# Table of density of states near the Fermi level, maximum shift of a host atom and outward shift of the neighbours: tin vacancies

GFN1-xTB calculations in tblite 0.8.0 gave the density of states near the Fermi level, maximum shift of a host atom and outward shift of the neighbours listed here for 6 tin vacancies.

| crystal | crystal structure | defect | DOS within 0.4 eV of the Fermi level (states/eV per atom) | max. shift of a host atom (Å) | mean outward shift of neighbours (Å) |
|---|---|---|---|---|---|
| Si6SnC | R3m | Sn vacancy, cell of 31 atoms | 0.3 | 0.512 | -0.31 |
| Ge7Sn | P-43m | Sn vacancy, cell of 31 atoms | 0.3 | 0.237 | -0.24 |
| Si3Ge4Sn | R3m | Sn vacancy, cell of 31 atoms | 0.3 | 0.505 | -0.34 |
| Si4Ge3Sn | P3m1 | Sn vacancy, cell of 31 atoms | 0.3 | 0.485 | -0.31 |
| Si2Ge7Sn | R3m | Sn vacancy, cell of 39 atoms | 0.3 | 0.530 | -0.41 |
| Ge4SnC3 | P3m1 | Sn vacancy, cell of 31 atoms | 0.2 | 0.335 | -0.06 |

The largest maximum shift of a host atom belongs to the Sn vacancy in Si2Ge7Sn (0.530 Å), the smallest to the Sn vacancy in Ge7Sn (0.237 Å). Broadly, maximum shift of a host atom and outward shift of the neighbours run opposite, so a larger maximum shift of a host atom usually means a smaller outward shift of the neighbours. Compare the Sn vacancy in Si6SnC and the Sn vacancy in Si3Ge4Sn: the maximum shift of a host atom is 0.512 Å against 0.505 Å, so larger for the Sn vacancy in Si6SnC, but the outward shift of the neighbours of the Sn vacancy in Si6SnC, -0.31 Å, is larger than the -0.34 Å of the Sn vacancy in Si3Ge4Sn.